The table lists formation energy, Debye temperature and longitudinal speed of sound for 6 crystals that contain zirconium, calculated with r2SCAN+D3(BJ) in the unnamed code.

```
crystal            formation energy (eV/atom)  elastic Debye temperature (K)  longitudinal speed of sound (km/s)
ZrHf2Te2S4 (C2/m)                      -1.579                          203.6                                3.09
ZrSe2 (I4_1/amd)                       -1.429                          280.8                                4.26
ZrSe2 (P2_1/c)                         -1.491                          282.1                                4.25
ZrSe2 (Pca2_1)                         -1.453                          291.4                                4.67
ZrHfTiGeO8 (P2)                        -3.107                          447.5                                6.84
ZrGeO4 (Cmmm)                          -2.695                          673.0                                8.25
```

The longitudinal speed of sound is highest for ZrGeO4, at 8.25 km/s, and lowest for ZrHf2Te2S4, at 3.09 km/s. Where the Debye temperature is higher, the longitudinal speed of sound is usually higher too.

ZrSe2 (P2_1/c) does not fit this trend. Its Debye temperature is higher than that of ZrSe2 (I4_1/amd) (282.1 K against 280.8 K), yet its longitudinal speed of sound is lower (4.25 km/s against 4.26 km/s). Mean longitudinal speed of sound: 4.39 km/s for the 3 crystals that contain selenium, 6.06 km/s for the rest.